### Crystals of three elements and their density, volume per atom, maximum atomic spin moment and degree of spin polarisation near the Fermi level

The density, volume per atom, maximum atomic spin moment and degree of spin polarisation near the Fermi level of 8 crystals of three elements were computed with PBEsol in VASP. The table collects the results.

| crystal | density (g/cm³) | volume per atom (Å³) | max. spin moment of an atom (μB) | degree of spin polarisation (%) |
|---|---|---|---|---|
| Co3BN3 (P4/mmm) | 6.526 | 8.347 | 0.677 | 2.2 |
| NbCoCu (Imma) | 9.359 | 12.739 | 0.186 | 4.7 |
| Cu2PtRh (P3m1) | 13.467 | 13.103 | 0.317 | 7.2 |
| ZnCo2Sn (P4/mmm) | 9.665 | 12.970 | 0.204 | 12.2 |
| CoPdSi (P-62m) | 8.755 | 12.230 | 0.423 | 34.8 |
| Fe6CoPd (Amm2) | 8.868 | 11.713 | 2.712 | 53.8 |
| VPtSi (half-Heusler) | 9.526 | 15.927 | 1.001 | 94.7 |
| MnSbO3 (R3m) | 5.970 | 12.500 | 3.650 | 99.9 |

In general, a larger maximum atomic spin moment goes with a higher degree of spin polarisation near the Fermi level, with some exceptions. An exception is Co3BN3. Its maximum atomic spin moment is larger than that of ZnCo2Sn (0.677 μB against 0.204 μB), but its degree of spin polarisation near the Fermi level is lower: 2.2 % against 12.2 %.